Table of calculated bulk modulus and volume per atom: crystals of space group P4/mmm that contain gallium

The values in this table come from PET-OMat-S calculations in UPET 0.3.1 and cover the bulk modulus and volume per atom of 10 crystals of space group P4/mmm that contain gallium.

| crystal | bulk modulus (GPa) | volume per atom (Å³) |
|---|---|---|
| LaGa5Ir | 80 | 19.95 |
| ScNbGa2 | 121 | 17.55 |
| HfZn2Ga | 102 | 16.47 |
| Ga5PtW2 | 149 | 15.76 |
| Ga2Co | 112 | 14.65 |
| NbGaNi2 | 173 | 13.31 |
| Mn6GaGe | 143 | 12.18 |
| GaInN2 | 172 | 11.61 |
| Mn2GaCo4Si | 202 | 11.43 |
| GaCo2NiN | 196 | 10.60 |

LaGa5Ir has the largest volume per atom in the table, at 19.95 Å³, and GaCo2NiN the smallest, at 10.60 Å³. In general, the bulk modulus falls as the volume per atom rises, although not in every case. ScNbGa2 departs from this tendency: its volume per atom is larger than that of HfZn2Ga (17.55 Å³ against 16.47 Å³), yet its bulk modulus is higher (121 GPa against 102 GPa). Averaged over the 3 crystals that contain cobalt, the volume per atom is 12.23 Å³, compared with 15.26 Å³ for the rest.